Calculated volume per atom and minimum optical phonon frequency for crystals that contain antimony

For 8 crystals that contain antimony, volume per atom and minimum optical phonon frequency were calculated with r2SCAN+D4 using VASP 6.6.1. The results are listed below.

| crystal | volume per atom (Å³) | min. optical phonon at Γ (cm⁻¹) |
|---|---|---|
| AuSb2 (fluorite) | 26.28 | 77 |
| InB3Sb4 (P-43m) | 21.93 | 75 |
| GaAlSb2 (P-4m2) | 28.90 | 73 |
| AlSb (wurtzite) | 29.24 | 51 |
| GaInSb2 (P-4m2) | 31.58 | 42 |
| GaInSb2 (P3m1) | 31.66 | 36 |
| BiSbTe2S (R3m) | 30.73 | 35 |
| CsCdSb (P4/nmm) | 36.51 | 23 |

The table shows a tendency for volume per atom to be smaller where minimum optical phonon frequency is higher. The tendency does not hold for AuSb2 and InB3Sb4. With minimum optical phonon frequency values of 77 cm⁻¹ and 75 cm⁻¹, the volume per atom of AuSb2 is larger: 26.28 Å³ against 21.93 Å³. The highest minimum optical phonon frequency in the table belongs to AuSb2 at 77 cm⁻¹, the lowest to CsCdSb at 23 cm⁻¹.